Crystals of space group I4/mcm: computed density and volume per atom

Calculations with PBE, carried out in GPAW 26.7.0, give the density and volume per atom of the 10 crystals of space group I4/mcm listed below. No calculation is needed for the mean atomic mass, which is given by the formula.

| crystal | density (g/cm³) | mean atomic mass (u) | volume per atom (Å³) |
|---|---|---|---|
| CsBa2Br5 | 4.1 | 100.89 | 40.598 |
| Tl2Au | 12.7 | 201.91 | 26.489 |
| MgPbSe2 | 6.5 | 97.36 | 24.979 |
| Ta5Ge3 | 13.8 | 140.33 | 16.826 |
| AgAuF4 | 6.7 | 63.47 | 15.845 |
| W5Ge3 | 15.3 | 142.14 | 15.433 |
| AlTlF4 | 5.8 | 51.23 | 14.659 |
| SrAl2Cu2O6 | 3.8 | 33.15 | 14.516 |
| NaHF2 | 2.5 | 15.50 | 10.351 |
| LiHF2 | 2.4 | 11.49 | 8.108 |

Where the volume per atom is larger, the mean atomic mass is mostly higher too. Compared with W5Ge3, MgPbSe2 has the larger volume per atom (24.979 Å³ against 15.433 Å³). Even so, its mean atomic mass is lower: 97.36 u against 142.14 u. Of all the entries, CsBa2Br5 reaches the largest volume per atom and LiHF2 the smallest volume per atom, at 40.598 Å³ and 8.108 Å³ respectively.